**Computed formation energy and volume per atom for crystals that contain tungsten**

For 16 crystals that contain tungsten, the table gives the formation energy and volume per atom, all calculated in UPET 0.3.1 at the PET-OMAD-S level.

| crystal | structure | formation energy (eV/atom) | volume per atom (Å³) |
|---|---|---|---|
| TaWCN | Pmm2 | −0.7510 | 10.49 |
| WMo3N4 | P-6m2 | −0.5877 | 9.88 |
| TaReWP3 | Cm | −0.5785 | 14.45 |
| ZrTiWSi6 | P2 | −0.5552 | 14.36 |
| WB2 | P6_3/mmc | −0.4159 | 9.38 |
| TiRh2W | P4/mmm | −0.4124 | 14.37 |
| TaWC | P3m1 | −0.3742 | 12.92 |
| TaVWC3 | P3m1 | −0.3342 | 10.01 |
| W2N | R-3m | −0.2942 | 11.87 |
| Ti2Al5W | Pmm2 | −0.2723 | 15.34 |
| WMoGe2 | P2_1 | −0.0933 | 15.15 |
| TiW2 | Cmmm | −0.0363 | 15.60 |
| TaW6 | Fmmm | −0.0192 | 15.94 |
| TiAl2WSn2 | Cc | 0.0078 | 19.54 |
| Nb3WMo3 | R3m | 0.3315 | 16.75 |
| TaW | P3m1 | 0.3540 | 17.14 |

TiAl2WSn2 comes out on top for volume per atom with 19.54 Å³, while WB2 sits at the bottom with 9.38 Å³. There is a general tendency here: the volume per atom is mostly larger where the formation energy is higher. TaVWC3 doesn't follow this tendency: its formation energy is higher than that of TaReWP3 (−0.3342 eV/atom against −0.5785 eV/atom), yet its volume per atom is smaller (10.01 Å³ against 14.45 Å³).